# Elastic constant C44, electronic permittivity, static permittivity and effective hole mass of crystals of space group P6_3mc

The elastic constant C44, electronic permittivity, static permittivity and effective hole mass of 6 crystals of space group P6_3mc were computed at the PBEsol level with the unnamed code. The table below collects the results.

| crystal | C44 (GPa) | electronic relative permittivity | static relative permittivity | hole mass (mₑ) |
|---|---|---|---|---|
| YGaCO | 87.97 | 7.85 | 19.70 | 0.483 |
| CuSeCN | 8.56 | 5.04 | 5.85 | 0.509 |
| YAlCO | 107.82 | 7.53 | 18.62 | 0.637 |
| LaTeF | 2.35 | 6.55 | 15.23 | 0.881 |
| SiC | 156.90 | 7.16 | 10.57 | 0.630 |
| CaAlAsO | 41.50 | 6.59 | 12.70 | 0.324 |

At 156.90 GPa, SiC showed the highest elastic constant C44 of the table. LaTeF showed the lowest elastic constant C44, at 2.35 GPa. Crystals with a higher elastic constant C44 mostly had a higher electronic permittivity as well. One exception was SiC: its elastic constant C44 was higher than that of YGaCO (156.90 GPa against 87.97 GPa), yet its electronic permittivity was lower (7.16 against 7.85).